**Crystals that contain tellurium: calculated densities of states near the Fermi level**

Calculations with PBE in GPAW supplied the densities of states near the Fermi level shown here for 9 crystals that contain tellurium. Relaxation of the structures had been done with PBE+D3(BJ) ahead of these runs. Only the formula is needed for the mean atomic mass, so it is not a result of the calculations.

\begin{tabular}{lrrr}
\hline
crystal & structure & DOS within 0.2 eV of the Fermi level (states/eV per atom) & mean atomic mass (u) \\
\hline
Ti3Te4Se2 & P3m1 & 0.420 & 90.22 \\
TiSbTe2Se2 & Pm & 0.376 & 97.13 \\
SnTeSe & P-3m1 & 0.456 & 108.43 \\
TiSnTe4 & P2/m & 0.502 & 112.83 \\
Sn3Te4Se2 & P3m1 & 0.525 & 113.83 \\
ZrHfSnTe6 & P3m1 & 0.334 & 128.22 \\
BiSbTe4 & P-6m2 & 0.710 & 140.19 \\
TaPtTe4 & P2/m & 0.604 & 147.74 \\
TaBiTe4 & P-6m2 & 0.856 & 150.05 \\
\hline
\end{tabular}

In general, a higher mean atomic mass goes with a higher density of states near the Fermi level in this table. Consider ZrHfSnTe6 and SnTeSe. Although the mean atomic mass of ZrHfSnTe6 is higher (128.22 u against 108.43 u), its density of states near the Fermi level is lower: 0.334 states/eV per atom against 0.456 states/eV per atom. TaBiTe4 has the highest density of states near the Fermi level in the table, at 0.856 states/eV per atom, and ZrHfSnTe6 the lowest, at 0.334 states/eV per atom.